Elastic constant C11 and Young's modulus for a set of crystals that contain silver

With MACE-MPA-0 in MACE, the elastic constant C11 and Young's modulus were calculated for 11 crystals that contain silver. The table collects the results.

\begin{tabular}{lrr}
\hline
crystal & C11 (GPa) & Young's modulus (GPa) \\
\hline
TiAg (CsCl type) & 109 & 75 \\
NaAgO (R3m) & 75 & 37 \\
AgAuPd2Sn (P3m1) & 123 & 63 \\
AlAgRhRu (F-43m) & 215 & 138 \\
Al9CuAgIr (P4mm) & 154 & 49 \\
Sc2AgAuO4 (P-6m2) & 180 & 97 \\
LiAgB2Se4 (I-4) & 99 & 59 \\
Nb2Co3Ag (R-3m) & 321 & 147 \\
InAgPt6 (P4/mmm) & 228 & 149 \\
EuAgPdAs2 (P4/nmm) & 96 & 49 \\
AgW4 (I4/mmm) & 310 & 213 \\
\hline
\end{tabular}

On the whole, elastic constant C11 follows Young's modulus: where the Young's modulus is higher, the elastic constant C11 tends to be higher. Against this tendency, TiAg has a higher Young's modulus than Al9CuAgIr (75 GPa against 49 GPa) but a lower elastic constant C11 (109 GPa against 154 GPa).